Band gaps across crystals that contain hydrogen

I ran 9 crystals that contain hydrogen through GPAW 26.7.0 at the PBE0@PBE level. The table gives their band gaps. The structures were relaxed first, with PBEsol. These calculations used them as they were. The mean atomic mass column comes straight from the formula, not from the calculations.

| crystal | band gap (eV) | mean atomic mass (u) |
|---|---|---|
| MgH2 (Pnma) | 3.5 | 8.77 |
| KLiH2Se2 (P-4m2) | 4.0 | 34.33 |
| BaH2 (Pnma) | 4.4 | 46.45 |
| RbPTeH2O3 (Cm) | 4.7 | 36.76 |
| SrH2 (Pnma) | 4.8 | 29.88 |
| CaH2 (Pnma) | 4.8 | 14.03 |
| KLiH2S2 (P-4m2) | 4.9 | 18.70 |
| Na3LiH4 (Pm-3m) | 5.2 | 9.99 |
| K4HF3 (P4/mmm) | 5.7 | 26.80 |

Band gap and mean atomic mass don't seem related here. Neither one tells you much about the other. K4HF3 has the largest band gap, at 5.7 eV. MgH2 has the smallest, at 3.5 eV.